### Computed minimum direct gaps of crystals of space group P-3m1

The minimum direct gaps of 17 crystals of space group P-3m1 were determined by r2SCAN calculations in GPAW 26.7.0 and are presented below. The mean atomic mass is fixed by the chemical formula and therefore does not depend on the calculations.

```
crystal     mean atomic mass (u)  minimum direct gap (eV)
Ca2AsF                      43.5                      0.4
BaSrCd4As4                  97.4                      0.6
Ca2PF                       32.5                      0.7
Mg2NF                       20.4                      0.8
NaAu3Se2                   128.6                      1.5
ScInCu2O4                   43.9                      1.6
Ca2NF                       28.3                      1.9
Ce2HfO6                     61.6                      1.9
K3NaCr2O8                   26.6                      3.2
K2BaS2                      55.9                      3.3
Ba4Nb2O9                    58.6                      3.5
Y2SO2                       48.4                      3.8
Zr2HfO6                     50.8                      4.2
Mg2GeO4                     26.5                      4.3
Sc2O3                       27.6                      4.4
LuYAl2O6                    41.4                      4.7
Cs2TiF6                     47.5                      5.5
```

A comparison of the mean atomic mass with the minimum direct gap yields no discernible pattern across this set. Of all entries, Cs2TiF6 shows the largest minimum direct gap, 5.5 eV, whereas the minimum direct gap of Ca2AsF, 0.4 eV, is the smallest. The 3 crystals that contain calcium have a mean minimum direct gap of 1.0 eV, compared with 3.1 eV for the remaining entries.